### Formation energy, lattice parameter b and band gap of crystals of space group Pm that contain nitrogen

The table lists the formation energy, lattice parameter b and band gap of 17 crystals of space group Pm that contain nitrogen. All values were calculated with LDA in CP2K 2026.2.

```
crystal       formation energy (eV/atom)  b (Å)  band gap (eV)
Zr2CN                              -1.48  3.199           0.00
Mg3Al2Si3N8                        -1.41  3.045           2.82
Zr3Si2GeN8                         -1.33  3.166           1.81
ZrSi3Ge2N8                         -1.10  3.013           2.49
Zr2Si2GeSnN8                       -1.05  3.159           1.96
Y2GaAsN4                           -0.98  3.538           0.68
AlGa5N6                            -0.96  3.151           2.16
MgScGaSnN4                         -0.95  3.339           1.44
ZrSi2GeSn2N8                       -0.78  3.145           1.80
Al2Ga2AsN3                         -0.76  3.319           0.00
Si3GeSn2N8                         -0.74  3.069           2.48
Si2Ge3SnN8                         -0.68  3.045           2.74
AlGa4In3N8                         -0.64  3.275           0.86
AlGa3In4N8                         -0.56  3.318           0.57
AlGa2InPN3                         -0.54  3.401           0.00
SiGe4SnN8                          -0.50  3.072           2.52
GaInAsN                            -0.11  3.616           0.00
```

At the two ends of the range of lattice parameter b stood GaInAsN with 3.616 Å and ZrSi3Ge2N8 with 3.013 Å. Where the band gap was larger, the lattice parameter b was mostly smaller. An example that did not follow was MgScGaSnN4 against Zr2CN. The band gap was 1.44 eV for MgScGaSnN4 and 0.00 eV for Zr2CN, yet the lattice parameter b of MgScGaSnN4 (3.339 Å) was larger than that of Zr2CN (3.199 Å). Likewise, Y2GaAsN4 had a larger band gap than Al2Ga2AsN3, 0.68 eV compared with 0.00 eV. Its lattice parameter b, at 3.538 Å, was nevertheless larger than the 3.319 Å recorded for Al2Ga2AsN3.